This entry covers 10 crystals that contain copper. Their formation energy, volume per atom and elastic constant C12 come from SevenNet-l3i5 calculations run in SevenNet 0.13.0.

| crystal | structure | formation energy (eV/atom) | volume per atom (Å³) | C12 (GPa) |
|---|---|---|---|---|
| ScCuTe2 | P3m1 | -0.7760 | 26.3 | 48.25 |
| BaCuSnSe4 | I4mm | -0.5423 | 27.8 | 48.40 |
| YGaCu2S4 | I-4 | -0.8700 | 21.3 | 57.19 |
| NaCuAs | P6_3/mmc | -0.2134 | 20.7 | 61.47 |
| Mg2ZnCuO4 | P4mm | -1.7702 | 9.7 | 83.91 |
| GaCuO2 | R3m | -1.0452 | 12.4 | 85.29 |
| Cu2SiO4 | I4_1/amd | -1.3989 | 11.1 | 136.13 |
| Cu3Pd3Sn2 | R-3m | -0.2379 | 15.8 | 139.19 |
| Al3Ni2Cu3Pd4 | P3m1 | -0.4300 | 13.4 | 146.65 |
| ScHfTiCuO6 | R3 | -2.8161 | 11.8 | 148.24 |

Of all the crystals listed, ScHfTiCuO6 comes out with the highest elastic constant C12 (148.24 GPa), while ScCuTe2 has the lowest (48.25 GPa). A larger volume per atom tends to come with a lower elastic constant C12 in this table. It does not hold for Al3Ni2Cu3Pd4 and Mg2ZnCuO4. Here the crystal with the larger volume per atom, Al3Ni2Cu3Pd4 (13.4 Å³ against 9.7 Å³), is also the one whose elastic constant C12 is higher (146.65 GPa against 83.91 GPa). Likewise, Cu3Pd3Sn2 does not follow the pattern relative to GaCuO2. Its volume per atom is larger (15.8 Å³, compared with 12.4 Å³ for GaCuO2), and yet its elastic constant C12 of 139.19 GPa is higher than the value of 85.29 GPa for GaCuO2.